Each row is one of 8 silicon-doped crystals that contain oxygen, and the columns give the distance to the site's neighbours and substitution energy. The numbers are calculated, using PET-OMat-S as implemented in UPET.

```
crystal    crystal structure                      defect  mean distance to neighbours (Å)  substitution energy (eV)
Ba2TaBiO6                R-3  Si-doped, cell of 40 atoms                            2.266                     −2.03
GaIn3O6                   R3  Si-doped, cell of 40 atoms                            1.883                     −1.79
AlInO3                   R32  Si-doped, cell of 40 atoms                            1.868                     −1.56
Sc2GaInO6                 R3  Si-doped, cell of 40 atoms                            1.865                     −1.35
MgSnO3                   R-3  Si-doped, cell of 40 atoms                            1.860                     −2.42
AlGaAg2O4              P-3m1  Si-doped, cell of 32 atoms                            1.859                      1.65
ScAlO3                   R3c  Si-doped, cell of 40 atoms                            1.837                      1.93
AlGaO3                   R-3  Si-doped, cell of 40 atoms                            1.835                      2.28
```

- As a rough pattern, crystals with a higher substitution energy tend to have a smaller distance to the site's neighbours, though not every pair follows it.
- Not every pair fits. For Si-doped GaIn3O6 the substitution energy is −1.79 eV and for Si-doped MgSnO3 it is −2.42 eV, so Si-doped GaIn3O6 is ahead there. Its distance to the site's neighbours, however, is larger: 1.883 Å for Si-doped GaIn3O6, 1.860 Å for Si-doped MgSnO3.
- Of all the crystals here, Si-doped Ba2TaBiO6 has the largest distance to the site's neighbours, at 2.266 Å, and Si-doped AlGaO3 has the smallest, at 1.835 Å.

Each defect is neutral, and its energy is given for atoms exchanged with the pure elements.